### Computed mean nearest-neighbour distance and formation energy for a set of crystals of space group Pm

This table contains 10 crystals of space group Pm. Their mean nearest-neighbour distance and formation energy were not taken from experiment but calculated with r2SCAN in VASP.

| crystal | mean nearest-neighbour distance (Å) | formation energy (eV/atom) |
|---|---|---|
| ScAl3B4N8 | 1.645 | -1.147 |
| GaInSb2N4 | 2.003 | 0.188 |
| Mg2Zn3Cd3O8 | 2.010 | -1.758 |
| Ni3IrSi4 | 2.305 | -0.546 |
| Al5Ga2In3As10 | 2.476 | -0.506 |
| Co2Cu3IrWMo | 2.487 | 0.210 |
| ZrHfTi2Si8 | 2.523 | -0.555 |
| Zr4GeP7 | 2.609 | -1.033 |
| Sn2Pb2TeSeS2 | 2.842 | -0.492 |
| Pb8TeSe3S4 | 3.019 | -0.645 |

At the upper end of the range of formation energy lies Co2Cu3IrWMo with 0.210 eV/atom. At the lower end lies Mg2Zn3Cd3O8 with -1.758 eV/atom. The mean nearest-neighbour distance and the formation energy appear to be unrelated for the crystals listed here. The mean nearest-neighbour distance of GaInSb2N4 is 2.003 Å and that of Mg2Zn3Cd3O8 is 2.010 Å, so the two are close in this respect. Their formation energy, however, is 0.188 eV/atom and -1.758 eV/atom respectively. It is not shown by calculations of this type that all of these crystals can be made. Some have so far only been described on paper.